**Table of crystals of space group R3m that contain sulfur with band gap and minimum optical phonon frequency**

The following table holds band gap and minimum optical phonon frequency of 13 crystals of space group R3m that contain sulfur, as computed with rVV10 in the unnamed code.

| crystal | band gap (eV) | min. optical phonon at Γ (cm⁻¹) |
|---|---|---|
| MoS2 | 0.83 | 269.47 |
| InBiS3 | 0.96 | 42.53 |
| TaS2 | 0.00 | 215.20 |
| SnBiSbS4 | 0.44 | 28.35 |
| WS2 | 0.97 | 280.41 |
| GeSb2S4 | 0.21 | 40.51 |
| TiS2 | 0.00 | 103.29 |
| GeBiSbS4 | 0.23 | 40.70 |
| MoTeS | 0.45 | 152.73 |
| ReTeS | 0.00 | 105.25 |
| Sc2GeS4 | 0.25 | 35.61 |
| InS | 0.36 | 45.11 |
| ReSeS | 0.00 | 155.92 |

We find no clear link between the minimum optical phonon frequency and the band gap for these crystals.